We calculated the lattice parameter a and Young's modulus of 16 crystals of space group P-43m that contain selenium with PET-MAD-S 1.6. The runs were done in UPET 0.3.1. The table shows the results.

```
crystal     a (Å)  Young's modulus (GPa)
TaNbTl6Se8   7.97                  16.45
Y4P2Se3      6.60                  17.18
Na3Ag5Se4    6.49                  30.24
Hg4SeS3      6.00                  34.36
Hg4Se3S      6.13                  36.07
Cd4Te3Se     6.45                  36.50
Cd4TeSe3     6.24                  38.76
Cd4SeS3      5.94                  40.10
Cd4Se3S      6.07                  41.53
Na5Ag3Se4    6.58                  43.10
Mg3ZnSe4     5.88                  53.03
Zn4Te3Se     6.00                  63.44
Zn3CdSe4     5.78                  65.78
MgZn3Se4     5.73                  67.69
Zn4TeSe3     5.78                  72.29
Zn4SeS3      5.46                  85.72
```

Crystals with a larger lattice parameter a mostly have a lower Young's modulus. The tendency does not hold for Na5Ag3Se4 and Hg4SeS3. The lattice parameter a of Na5Ag3Se4 is larger (6.58 Å, against 6.00 Å for Hg4SeS3). Its Young's modulus is higher (43.10 GPa, against 34.36 GPa). Split the table into the 6 crystals that contain zinc and the rest. The mean Young's modulus is 67.99 GPa for the first group and 33.43 GPa for the second. Consider Zn4SeS3 85.72 GPa, Cd4SeS3 40.10 GPa, Hg4SeS3 34.36 GPa. One element goes down a group from each crystal to the next. The Young's modulus falls every time. The Young's modulus is highest for Zn4SeS3 (85.72 GPa) and lowest for TaNbTl6Se8 (16.45 GPa).